None of the values in this table are measured. The band gap and mean nearest-neighbour distance of these 8 crystals that contain indium come from PBEsol calculations carried out in VASP. One column is not a result of the calculations at all: the mean atomic mass is given by the formula.

\begin{tabular}{lrrr}
\hline
crystal & mean atomic mass (u) & band gap (eV) & mean nearest-neighbour distance (Å) \\
\hline
Ga5InN6 (R3) & 45.62 & 1.360 & 1.96 \\
Y2Sc3In3N8 (Pm) & 48.07 & 0.833 & 2.29 \\
Al4In4Sb5As3 (Pmm2) & 87.55 & 0.225 & 2.62 \\
GaInBP3 (P3m1) & 48.05 & 0.212 & 2.20 \\
InAg3 (Cmmm) & 109.61 & 0.000 & 2.81 \\
InCu2AgAu2 (I4mm) & 123.95 & 0.000 & 2.66 \\
Ga5InSb6 (R3) & 99.50 & 0.000 & 2.66 \\
BaIn2 (P4/nmm) & 122.32 & 0.000 & 3.23 \\
\hline
\end{tabular}

Here mean nearest-neighbour distance and band gap tend to go in opposite directions: where the mean nearest-neighbour distance is larger, the band gap is mostly smaller. Y2Sc3In3N8 and GaInBP3 run against this: Y2Sc3In3N8 has the larger mean nearest-neighbour distance (2.29 Å against 2.20 Å), yet its band gap is larger (0.833 eV against 0.212 eV).